**Results for crystals of space group P3m1: maximum zone-centre phonon frequency without LO shift and bulk modulus**

For 14 crystals of space group P3m1, the maximum zone-centre phonon frequency without LO shift and bulk modulus were calculated with PBE+D3 using CP2K. The results are collected in the following table.

```
crystal     max. phonon at Γ, no LO shift (cm⁻¹)  bulk modulus (GPa)
GaInAsN                                   535.69               83.84
LuBiO3                                    470.34              129.37
Al3SbAsP                                  425.81               65.28
Al2SbAs                                   354.27               58.95
Zn2Cd2TeS3                                334.74               57.23
CdZnS2                                    323.82               65.79
Cd2Hg2TeS3                                280.59               49.78
Cd4Hg2Se5S                                255.12               48.59
SiPb3                                     246.37               27.88
Hg3TeSeS                                  235.69               46.44
Hg3Te2S                                   235.45               42.12
GaIn2Sb3                                  212.46               42.57
Ag2PbAsI                                  185.35               34.24
HgCdSe2                                   181.32               48.69
```

The data suggest that maximum zone-centre phonon frequency without LO shift and bulk modulus are linked, in the sense that a higher bulk modulus is mostly found together with a higher maximum zone-centre phonon frequency without LO shift. Against this tendency, SiPb3 has a higher maximum zone-centre phonon frequency without LO shift than HgCdSe2 (246.37 cm⁻¹ and 181.32 cm⁻¹) but a lower bulk modulus (27.88 GPa and 48.69 GPa). The highest bulk modulus in the table belongs to LuBiO3 (129.37 GPa), whereas the lowest bulk modulus is found for SiPb3 (27.88 GPa).